The chgnet package was used with CHGNet 0.3.0 to calculate density and mean nearest-neighbour distance. The calculations cover 6 crystals of space group P4/mmm. The table below gives the results. The chemical formula alone gives the mean atomic mass. It is listed for reference, not as a calculated result.

| crystal | density (g/cm³) | mean atomic mass (u) | mean nearest-neighbour distance (Å) |
|---|---|---|---|
| Ca2TiVO6 | 3.938 | 27.50 | 2.0818 |
| MnFeBi2O6 | 8.572 | 62.47 | 2.1107 |
| Mg3ZnO4 | 4.292 | 25.29 | 2.1220 |
| La2NiSnO6 | 7.019 | 55.12 | 2.1391 |
| KSn2BiO6 | 6.983 | 58.15 | 2.2087 |
| MgCdF4 | 4.813 | 35.45 | 2.2472 |

No clear tendency links the mean nearest-neighbour distance to the density in these data. Of all crystals in the table, MgCdF4 has the largest mean nearest-neighbour distance, with 2.2472 Å. Ca2TiVO6 has the smallest, with 2.0818 Å.